Below are 9 crystals with the zinc-blende structure with their Poisson's ratio and lattice parameter a. All values were calculated in MACE 0.3.16 at the MACE-MPA-0 level.

| crystal | Poisson's ratio | a (Å) |
|---|---|---|
| SiC | 0.2059 | 4.387 |
| GeC | 0.2381 | 4.624 |
| ZnTe | 0.3067 | 6.205 |
| InBi | 0.3328 | 6.794 |
| SiSn | 0.3333 | 6.021 |
| GeSn | 0.3364 | 6.108 |
| SnC | 0.3392 | 5.047 |
| ZnO | 0.3555 | 4.632 |
| ZrC | 0.3701 | 5.074 |

Of all entries, ZrC shows the highest Poisson's ratio (0.3701) and SiC the lowest (0.2059). The Poisson's ratio does not follow the lattice parameter a in any obvious way across these crystals. Matching lattice parameter a does not mean matching Poisson's ratio here. GeC (4.624 Å) has a Poisson's ratio of 0.2381, ZnO (4.632 Å) one of 0.3555.